**Worked example with crystals of space group Pmmm that contain bromine: volume per atom, lattice parameter b and formation energy**

In this example, UPET and PET-MAD-S 1.6 were used to calculate the volume per atom, lattice parameter b and formation energy for 9 crystals of space group Pmmm that contain bromine, and the results are collected in the table below. The column with the mean atomic mass is worked out from the formula and is not an output of the calculations.

| crystal | volume per atom (Å³) | b (Å) | mean atomic mass (u) | formation energy (eV/atom) |
|---|---|---|---|---|
| ZnCd2Br4F2 | 28.655 | 7.8991 | 72.0 | -1.43 |
| CsKPdBr4 | 38.320 | 7.4170 | 85.4 | -1.48 |
| Cs2Pb2Br3Cl3 | 39.193 | 5.9592 | 102.6 | -1.69 |
| CsGeI2Br | 39.282 | 5.4594 | 107.8 | -1.11 |
| KPbIBrCl | 42.064 | 5.9022 | 97.7 | -1.44 |
| RbPbIBrCl | 42.386 | 5.9256 | 107.0 | -1.49 |
| CsPbIBrCl | 42.928 | 5.9607 | 116.5 | -1.56 |
| CsSnI2Br | 43.809 | 5.7259 | 117.1 | -1.26 |
| CsPbI2Br | 45.624 | 5.8542 | 134.8 | -1.40 |

One trend stands out: when the mean atomic mass is higher, the lattice parameter b is in most cases smaller. Exceptions do occur, such as CsPbIBrCl compared with KPbIBrCl. With 116.5 u against 97.7 u, CsPbIBrCl has the higher mean atomic mass, but its lattice parameter b (5.9607 Å) is larger than that of KPbIBrCl (5.9022 Å). For a further exception, take CsPbI2Br and CsGeI2Br. You would expect CsPbI2Br, with the higher mean atomic mass of 134.8 u against 107.8 u, to follow the trend. Its lattice parameter b, however, is larger: 5.8542 Å for CsPbI2Br compared with 5.4594 Å for CsGeI2Br.